# Results: surface energy and mean nearest-neighbour distance for films with (010) faces

I used the unnamed code with PBEsol to calculate the surface energy and mean nearest-neighbour distance of the 7 films with (010) faces in this table.

| crystal | crystal structure | film | surface energy (J/m²) | mean nearest-neighbour distance (Å) |
|---|---|---|---|---|
| VCoSi(010) | Pnma | 8.8 Å | 3.328 | 2.28 |
| Al3CoRhRu(010) | Amm2 | 10.3 Å | 2.493 | 2.50 |
| Si3GeC(010) | Cm | 5.3 Å | 1.366 | 2.03 |
| Ti2GeSnO8(010) | Immm | 9.8 Å | 1.118 | 1.90 |
| LiTi2O4(010) | Imm2 | 6.0 Å | 0.871 | 1.91 |
| SrCaZn4P4(010) | C2/m | 4.0 Å | 0.771 | 2.44 |
| In5Sb2AsP2(010) | Cm | 4.4 Å | 0.436 | 2.57 |

There is no clear tendency linking mean nearest-neighbour distance and surface energy among these entries. In5Sb2AsP2(010) has the largest mean nearest-neighbour distance in the table, 2.57 Å, and Ti2GeSnO8(010) has the smallest mean nearest-neighbour distance, 1.90 Å.